### Crystals of space group P4/mmm: mean nearest-neighbour distance and maximum atomic spin moment

The mean nearest-neighbour distance and maximum atomic spin moment given here for 7 crystals of space group P4/mmm are results of r2SCAN calculations carried out with the unnamed code. Mean atomic masses are taken from the chemical formula and are not results of the calculations.

```
crystal    mean atomic mass (u)  mean nearest-neighbour distance (Å)  max. spin moment of an atom (μB)
Ba2NbRuO6                    56                                2.160                               0.7
Fe5Co4Ni                     57                                2.455                               3.1
Fe5Co4Pd                     62                                2.475                               3.2
Ga2CoNi                      64                                2.478                               0.7
KFeBr4                       69                                2.748                               3.8
NbRuPb2O6                    70                                2.131                               0.7
Mn5Ni4Pt                     70                                2.545                               3.9
```

KFeBr4 has the largest mean nearest-neighbour distance of the table, 2.748 Å, and NbRuPb2O6 the smallest, 2.131 Å. Crystals with a larger maximum atomic spin moment tend to have a larger mean nearest-neighbour distance as well. Fe5Co4Ni does not follow this tendency. Compared with Ga2CoNi, it has the larger maximum atomic spin moment (3.1 μB against 0.7 μB), but the smaller mean nearest-neighbour distance (2.455 Å against 2.478 Å).